Maximum gap near the Fermi level and maximum atomic spin moment of point defects in crystals that contain oxygen

In this table, 10 point defects in crystals that contain oxygen appear with their maximum gap near the Fermi level and maximum atomic spin moment. None of the numbers were measured. All were calculated with PBEsol+D3(BJ) in SIESTA. For the crystal structures, a prior relaxation with r2SCAN was used.

```json
[
  {"crystal": "BaO", "crystal structure": "NiAs type", "defect": "Rb-doped, cell of 36 atoms", "max. gap near the Fermi level (eV)": 2.466, "max. spin moment of an atom (μB)": 0.1},
  {"crystal": "BAsO4", "crystal structure": "I-4", "defect": "As vacancy, cell of 29 atoms", "max. gap near the Fermi level (eV)": 2.501, "max. spin moment of an atom (μB)": 0.2},
  {"crystal": "ZnAl2O4", "crystal structure": "spinel", "defect": "Zn vacancy, cell of 27 atoms", "max. gap near the Fermi level (eV)": 3.856, "max. spin moment of an atom (μB)": 0.5},
  {"crystal": "Lu4S5O", "crystal structure": "C2", "defect": "20% As", "max. gap near the Fermi level (eV)": 0.869, "max. spin moment of an atom (μB)": 0.5},
  {"crystal": "Na2H6SeSO10", "crystal structure": "P1", "defect": "Hg-doped, cell of 40 atoms", "max. gap near the Fermi level (eV)": 2.235, "max. spin moment of an atom (μB)": 0.5},
  {"crystal": "SnO2", "crystal structure": "–", "defect": "7.14% P, sheet", "max. gap near the Fermi level (eV)": 1.673, "max. spin moment of an atom (μB)": 0.6},
  {"crystal": "Sr2GaSbO6", "crystal structure": "I4/m", "defect": "Sb vacancy, cell of 39 atoms", "max. gap near the Fermi level (eV)": 1.931, "max. spin moment of an atom (μB)": 0.6},
  {"crystal": "GeSn3O8", "crystal structure": "Pmmm", "defect": "N-doped, cell of 24 atoms", "max. gap near the Fermi level (eV)": 0.471, "max. spin moment of an atom (μB)": 0.7},
  {"crystal": "Al2O3", "crystal structure": "C2/m", "defect": "Al vacancy (4-fold site), cell of 29 atoms", "max. gap near the Fermi level (eV)": 4.280, "max. spin moment of an atom (μB)": 0.7},
  {"crystal": "Li2SiO3", "crystal structure": "Cmc2_1", "defect": "Si vacancy, cell of 35 atoms", "max. gap near the Fermi level (eV)": 4.061, "max. spin moment of an atom (μB)": 0.9}
]
```

The largest maximum gap near the Fermi level in the table belongs to the Al vacancy in Al2O3, at 4.280 eV, and the smallest to N-doped GeSn3O8, at 0.471 eV. Sorting the entries by maximum gap near the Fermi level does not put them in any recognisable order of maximum atomic spin moment.